Crystals that contain selenium: calculated elastic constant C11, mean nearest-neighbour distance and elastic constant C13

I ran SevenNet-l3i5 calculations in SevenNet for 14 crystals that contain selenium, and the table below gives the elastic constant C11, mean nearest-neighbour distance and elastic constant C13 that came out of them. These calculations do not settle whether each of these crystals can be made, and some of them exist only on paper.

```
crystal     structure  C11 (GPa)  mean nearest-neighbour distance (Å)  C13 (GPa)
CaRuSeO2       P4/mmm      231.8                                 2.26         30
Mg6SeSO4        P-3m1      182.6                                 2.29         69
HfGeSe4        I4_1/a      102.8                                 2.57         52
Mn4SeS3          P3m1       85.9                                 2.45         54
Mg2Zn2SeS3       P3m1       85.6                                 2.41         39
Zn4Te3Se         P3m1       72.6                                 2.61         27
Cd2SeS           P3m1       70.0                                 2.60         36
TiCdCu2Se4      I-42m       68.2                                 2.47         49
Li2TaNbSe6         R3       55.1                                 2.53         31
MgHg4Te4Se        I-4       48.7                                 2.78         31
InAgSe         P4/mmm       44.1                                 2.84          4
Li2VSe2         P-4m2       43.8                                 2.55         23
LiInSe         P4/mmm       36.2                                 2.70         15
Na3AsSe3          R3c       29.8                                 2.66         13
```

- The elastic constant C11 tends to move opposite to the mean nearest-neighbour distance, in the sense that crystals whose mean nearest-neighbour distance is larger mostly have a lower elastic constant C11.
- An example that does not follow the pattern is HfGeSe4, whose mean nearest-neighbour distance of 2.57 Å exceeds the 2.47 Å of TiCdCu2Se4, while the elastic constant C11 of HfGeSe4 (102.8 GPa) is higher than that of TiCdCu2Se4 (68.2 GPa).
- The same happens with Zn4Te3Se and Li2TaNbSe6. At 2.61 Å, Zn4Te3Se has a larger mean nearest-neighbour distance than Li2TaNbSe6 (2.53 Å), but its elastic constant C11 (72.6 GPa) is still higher than that of Li2TaNbSe6 (55.1 GPa).
- The largest mean nearest-neighbour distance belongs to InAgSe and the smallest mean nearest-neighbour distance belongs to CaRuSeO2, with values of 2.84 Å and 2.26 Å.